The 16 crystals of space group Pc in the following table were each treated with PBE in the unnamed plane-wave code, and the table shows the calculated volume per atom, band gap and density.

| crystal | volume per atom (Å³) | band gap (eV) | density (g/cm³) |
|---|---|---|---|
| Al2In2BiSbP2 | 27.2 | 0.00 | 5.154 |
| ZrWO4 | 11.3 | 0.00 | 8.338 |
| Hf5Ti5Nb2 | 19.6 | 0.00 | 9.299 |
| TaAsP4O10 | 15.1 | 1.95 | 3.716 |
| Ba4FeNiO8 | 17.1 | 0.00 | 5.479 |
| TaSbP4O10 | 15.4 | 1.66 | 3.956 |
| Ta2AsP | 16.7 | 0.00 | 11.608 |
| HfZn2SnN4 | 13.8 | 1.21 | 7.263 |
| HfWO4 | 11.2 | 0.00 | 10.552 |
| TaBiP4O10 | 15.5 | 1.41 | 4.510 |
| Al2CuAgSe4 | 23.7 | 0.82 | 4.739 |
| CoAuSe2C2 | 13.8 | 0.00 | 8.804 |
| ZrHfO4 | 11.9 | 3.81 | 7.747 |
| AlGaSiO5 | 11.6 | 3.81 | 3.668 |
| TaNbP2 | 15.9 | 0.00 | 8.748 |
| Zn2SiGeN4 | 11.1 | 2.44 | 5.364 |

Of the crystals in the table, Ta2AsP has the highest density (11.608 g/cm³) and AlGaSiO5 the lowest density (3.668 g/cm³). Crystals with a larger band gap tend to have a lower density, although the trend is not perfect.

ZrHfO4 and Al2CuAgSe4 go against this tendency. The band gap is larger for ZrHfO4 (3.81 eV) than for Al2CuAgSe4 (0.82 eV), whereas the density of ZrHfO4, 7.747 g/cm³, is higher than that of Al2CuAgSe4, 4.739 g/cm³. Of the crystals in the table, 3 contain aluminium. Their mean density is 4.520 g/cm³, whereas that of the rest is 7.337 g/cm³. The density increases steadily along the series TaAsP4O10 3.716 g/cm³, TaSbP4O10 3.956 g/cm³, TaBiP4O10 4.510 g/cm³, in which a single element is replaced by the next one down its group.